## Computed Debye temperature, elastic constant C13, formation energy and Poisson's ratio of crystals that contain sulfur

Gathered in the table are 14 crystals that contain sulfur, together with their Debye temperature, elastic constant C13, formation energy and Poisson's ratio as calculated with UPET 0.3.1 using PET-MAD-S 1.6.

```
crystal     structure  elastic Debye temperature (K)  C13 (GPa)  formation energy (eV/atom)  Poisson's ratio
Cu2AgSbS4       I-42m                         259.77       59.1                       -0.29            0.355
ScAgS2          I-42d                         165.02       53.5                       -1.32            0.437
LuAgSeS        I4_1md                         235.80       48.9                       -1.44            0.330
CdCuS2           P3m1                         234.68       47.5                       -0.48            0.380
Ge2PbS3         P-3m1                         299.74       45.9                       -0.33            0.251
ZnHg4S5           R3m                         172.47       42.5                       -0.36            0.376
Cd5Hg3SeS7       P3m1                         174.86       42.0                       -0.59            0.387
Mg3Cd5SeS7        R3m                         235.26       41.6                       -1.12            0.371
MgCdHgS3         P3m1                         206.66       41.2                       -0.90            0.375
HgS          wurtzite                         149.43       39.6                       -0.23            0.390
InCuSeS          P3m1                         224.11       39.3                       -0.52            0.362
Cd3HgTe2S2       P3m1                         148.90       33.4                       -0.54            0.388
TiAg4S4         I-42m                         198.15       32.8                       -0.58            0.358
MgSnCS            R3m                         312.79       23.6                        0.26            0.302
```

The formation energy spans the range from -1.44 eV/atom for LuAgSeS to 0.26 eV/atom for MgSnCS. Knowing the formation energy of a crystal in this set says little about its elastic constant C13, since the two vary without any evident pattern. Those 4 crystals in the table that contain selenium show a mean formation energy of -0.92 eV/atom, the rest one of -0.48 eV/atom.